Results for films with (110) faces, minimum direct gap, ionisation energy and electron affinity

This table covers 10 films with (110) faces. For each, the minimum direct gap, ionisation energy and electron affinity were computed with r2SCAN. The unnamed code was used.

| crystal | crystal structure | film | minimum direct gap (eV) | ionisation energy (eV) | electron affinity (eV) |
|---|---|---|---|---|---|
| AlN(110) | zinc blende | 6.2 Å | 3.24 | 5.89 | 2.89 |
| TlPbI3(110) | Cmcm | 8.7 Å | 2.91 | 6.20 | 3.29 |
| SiGe(110) | zinc blende | 9.9 Å, H-capped | 1.31 | 4.63 | 3.32 |
| Ge(110) | diamond | 14.3 Å, H-capped | 1.19 | 4.37 | 3.56 |
| AgCl(110) | rock salt | 3.9 Å | 2.30 | 6.39 | 4.09 |
| SiO2(110) | C222_1 | 13.0 Å | 2.42 | 6.60 | 4.19 |
| CdS(110) | zinc blende | 18.5 Å | 1.78 | 6.25 | 4.47 |
| InAgSe2(110) | I-42d | 10.9 Å | 1.33 | 5.89 | 4.56 |
| V2Cd2O7(110) | C2/m | 5.5 Å | 3.11 | 7.62 | 4.57 |
| ZnMoO4(110) | P2/c | 7.2 Å | 2.94 | 8.21 | 5.44 |

The ionisation energy and the electron affinity tend to rise together. A higher ionisation energy is mostly found with a larger electron affinity. One exception is AgCl(110) compared with InAgSe2(110): AgCl(110) has the higher ionisation energy of the two (6.39 eV against 5.89 eV), yet its electron affinity is smaller (4.09 eV against 4.56 eV). Averaged over the 3 crystals that contain oxygen, the electron affinity is 4.73 eV. Averaged over the others, it is 3.74 eV.